## Films that contain fluorine and their calculated electron affinity, band gap and ionisation energy

For 11 films that contain fluorine, the electron affinity, band gap and ionisation energy given below were obtained from r2SCAN calculations performed in VASP.

| crystal | crystal structure | film | electron affinity (eV) | band gap (eV) | ionisation energy (eV) |
|---|---|---|---|---|---|
| RbSbF6(11-20) | R-3 | 7.7 Å | 3.9 | 6.290 | 10.2 |
| Cs3AlF6(110) | Fm-3m | 13.0 Å | 0.9 | 5.888 | 6.8 |
| Li2TiF6(001) | P4_2/mnm | 4.5 Å | 3.6 | 5.265 | 8.9 |
| ScOF(010) | P2_1/c | 10.2 Å | 0.8 | 3.092 | 3.9 |
| K2SiF6(110) | Fm-3m | 5.7 Å | 0.8 | 7.944 | 8.7 |
| CaF2(010) | Pmc2_1 | 4.2 Å | 2.4 | 6.584 | 9.0 |
| Cs2YAgF6(110) | Fm-3m | 13.3 Å | 2.9 | 3.064 | 5.9 |
| BeF2(10-11) | P6_222 | 10.0 Å | 2.3 | 7.061 | 9.3 |
| CsKF2(110) | P4/mmm | 11.4 Å | 0.3 | 5.225 | 5.5 |
| LuF3(11-20) | P-3m1 | 3.9 Å | 1.8 | 7.345 | 9.2 |
| AgHF2(11-20) | R-3m | 7.4 Å | 3.9 | 2.326 | 6.3 |

Crystals with a higher ionisation energy tend to have a larger band gap. The tendency does not hold for RbSbF6(11-20) relative to K2SiF6(110): with 10.2 eV against 8.7 eV, RbSbF6(11-20) has the higher ionisation energy, but its band gap of 6.290 eV is smaller than that of K2SiF6(110), 7.944 eV. Among the entries, the largest band gap belongs to K2SiF6(110), at 7.944 eV, and the smallest to AgHF2(11-20), at 2.326 eV.